We calculated the maximum gap near the Fermi level and maximum atomic spin moment for 11 iron-doped crystals and collected the results in the table below. The method was r2SCAN, and the program was GPAW.

| crystal | crystal structure | defect | max. gap near the Fermi level (eV) | max. spin moment of an atom (μB) |
|---|---|---|---|---|
| SiO2 | P6_322 | Fe-doped, cell of 36 atoms | 2.3 | 3.431 |
| In2AsP | P3m1 | Fe-doped, cell of 36 atoms | 0.2 | 3.519 |
| SiC | wurtzite | Fe-doped, cell of 36 atoms | 0.6 | 3.259 |
| Al3As2P | P3m1 | Fe-doped, cell of 24 atoms | 0.4 | 3.528 |
| AgGaS2 | I-42d | Fe-doped, cell of 32 atoms | 0.8 | 3.603 |
| GeO2 | P4_12_12 | Fe-doped, cell of 24 atoms | 1.2 | 3.239 |
| CdS | zinc blende | Fe-doped, cell of 32 atoms | 1.4 | 3.343 |
| Al3InN4 | P-43m | Fe-doped, cell of 32 atoms | 2.1 | 3.785 |
| MnF2 | P4_2/mnm | Fe-doped, cell of 24 atoms | 1.3 | 4.502 |
| AlIn3N4 | P-43m | Fe-doped, cell of 32 atoms | 0.4 | 3.808 |
| NaBeAs | P6_3/mmc | Fe-doped, cell of 24 atoms | 0.5 | 3.116 |

In this set of crystals, the maximum gap near the Fermi level told us little about the maximum atomic spin moment. We saw no clear pattern between them. Looking down the maximum atomic spin moment column, we found the largest value for Fe-doped MnF2 (4.502 μB) and the smallest for Fe-doped NaBeAs (3.116 μB).